We calculate ionisation energy, electron affinity and band gap for 7 films that contain strontium with PBE, running CP2K 2026.2, and list the results below. The structures come from an earlier relaxation with PBEsol, a different method from the one used here.

```
crystal            crystal structure                     film  ionisation energy (eV)  electron affinity (eV)  band gap (eV)
SrCaAl4Si4(11-20)                  –   8 Å, Sr at the surface                    3.59                   3.236            0.4
SrCd2As2(10-11)                P-3m1                    3.4 Å                    3.88                   3.094            0.8
SrCuSb(11-20)               P6_3/mmc                    8.9 Å                    3.64                   2.854            0.8
SrMgS2(001)                        –  10 Å, Sr at the surface                    4.68                   2.529            2.2
SrHfO3(100)                   I4/mcm                    8.6 Å                    6.00                   2.286            3.7
SrCaO2(11-20)                  P-6m2                    5.1 Å                    2.37                   1.510            0.9
SrPbF4(11-20)                   R-3m                    4.1 Å                    6.46                   1.279            5.2
```

The electron affinity is largest for SrCaAl4Si4(11-20) (3.236 eV) and smallest for SrPbF4(11-20) (1.279 eV). The electron affinity and the band gap tend to move in opposite directions: a larger electron affinity usually comes with a smaller band gap. Compare SrMgS2(001) with SrCaO2(11-20): the electron affinity of SrMgS2(001) is larger (2.529 eV against 1.510 eV), and still its band gap is larger, at 2.2 eV against 0.9 eV.